**Transverse speed of sound, volume per atom, elastic constant C13 and bulk modulus of crystals of three elements: calculated values**

The transverse speed of sound, volume per atom, elastic constant C13 and bulk modulus of 19 crystals of three elements have been calculated with PET-OMAD-S, using UPET. The results are collected in the following table.

```
crystal    structure  transverse speed of sound (km/s)  volume per atom (Å³)  C13 (GPa)  bulk modulus (GPa)
B5As2P3          R3m                               5.5                 12.37       52.7               148.3
NaScO2          R-3m                               4.5                 11.61       33.9               104.7
WSiN2           P3m1                               3.8                 10.40      139.0               272.6
Ta3Si5C8         P-4                               3.5                 11.75      153.9               199.8
SiGe3S8         R-3m                               3.4                 18.31       25.3                60.8
GaInN2          P3m1                               3.2                 13.43       89.2               150.3
Al2CuRh       P4/mmm                               3.0                 12.99      136.1               153.3
GaAlAs2        I-42d                               2.9                 22.84       49.1                65.3
HfGeSe        P4/nmm                               2.6                 18.32       70.5               113.4
Si3Ge9Sn4       P3m1                               2.5                 24.99       31.6                58.0
In2AsP          P3m1                               2.3                 26.80       34.0                58.9
MgCdS2          P3m1                               2.1                 23.64       42.5                57.4
KTlO2           R-3m                               2.1                 15.58       42.2                77.8
Sr5Br8Cl2       P4/n                               1.8                 29.79       18.6                28.7
Pb2TeS          R-3m                               1.7                 29.43       40.5                48.0
Mo6SbTe8         R-3                               1.6                 24.19       34.3                54.3
Ba5Br8Cl2       P4/n                               1.5                 34.05       18.1                23.9
HfSnS4           I-4                               1.3                 28.00       12.7                12.2
InCuAu2         P3m1                               1.3                 16.96      111.4               118.6
```

- The 3 crystals that contain arsenic have a mean transverse speed of sound of 3.6 km/s. For the others, the mean is 2.5 km/s.
- A tendency is seen for the transverse speed of sound to fall as the volume per atom rises: a larger volume per atom mostly goes with a lower transverse speed of sound.
- An exception is found in In2AsP and InCuAu2: the volume per atom of In2AsP is larger (26.80 Å³ against 16.96 Å³), yet its transverse speed of sound is higher (2.3 km/s against 1.3 km/s).